### Crystals that contain sulfur: effective electron mass, density and mean nearest-neighbour distance

For 10 crystals that contain sulfur, the effective electron mass, density and mean nearest-neighbour distance listed here come from calculations with rVV10, carried out in the unnamed code. Unlike the other columns, the mean atomic mass needs no calculation of this kind, since it comes straight from the formula.

| crystal | structure | electron mass (mₑ) | density (g/cm³) | mean atomic mass (u) | mean nearest-neighbour distance (Å) |
|---|---|---|---|---|---|
| H2C5S2N2 | P2_1/c | 3.434 | 1.83 | 14.02 | 1.316 |
| H12C20S | P-1 | 0.888 | 1.42 | 8.62 | 1.183 |
| MoS2 | P6_3/mmc | 0.668 | 4.78 | 53.36 | 2.435 |
| Mo4Te3Se4S | Pm | 0.654 | 6.71 | 92.88 | 2.583 |
| ScGeSnSbSe2S3 | P3m1 | 0.621 | 4.63 | 68.02 | 2.744 |
| MgSnS2 | P4/nmm | 0.521 | 3.21 | 51.78 | 2.618 |
| Si4Se7S | P3m1 | 0.401 | 4.41 | 58.10 | 2.458 |
| SnPbSeS | Pmn2_1 | 0.280 | 6.41 | 109.24 | 2.860 |
| InBiTeS2 | Pm | 0.237 | 6.07 | 103.10 | 2.766 |
| InSbS | C2/m | 0.146 | 4.92 | 89.55 | 2.679 |

Broadly speaking, a larger mean nearest-neighbour distance goes hand in hand with a smaller effective electron mass in this table. ScGeSnSbSe2S3 and Si4Se7S go against the tendency: ScGeSnSbSe2S3 has the larger mean nearest-neighbour distance of the two (2.744 Å against 2.458 Å), while its effective electron mass is larger (0.621 mₑ against 0.401 mₑ).